### Elemental crystals compared by elastic constant C11, mean nearest-neighbour distance and elastic constant C12

Calculations with CHGNet 0.3.0 in the chgnet package gave the elastic constant C11, mean nearest-neighbour distance and elastic constant C12 of the 11 elemental crystals in this table.

| crystal | C11 (GPa) | mean nearest-neighbour distance (Å) | C12 (GPa) |
|---|---|---|---|
| Mo (bcc) | 366.6 | 2.74 | 254.36 |
| Nb (bcc) | 163.4 | 2.88 | 115.93 |
| Fe (bcc) | 111.3 | 2.47 | 108.34 |
| Ag (bcc) | 63.7 | 2.86 | 88.11 |
| Ge (I4/mmm) | 58.3 | 2.47 | 61.50 |
| Bi (bcc) | 48.5 | 3.47 | 52.21 |
| Si (I4/mmm) | 83.7 | 2.37 | 51.03 |
| Sn (diamond) | 38.2 | 2.88 | 44.78 |
| In (bcc) | 32.1 | 3.32 | 38.43 |
| In (fcc) | 36.4 | 3.40 | 34.01 |
| As (bcc) | 49.0 | 2.92 | 30.99 |

As a tendency, the mean nearest-neighbour distance is smaller where the elastic constant C11 is higher. An exception: Nb has a higher elastic constant C11 than Ge (163.4 GPa against 58.3 GPa), and still its mean nearest-neighbour distance of 2.88 Å is larger than that of Ge, 2.47 Å.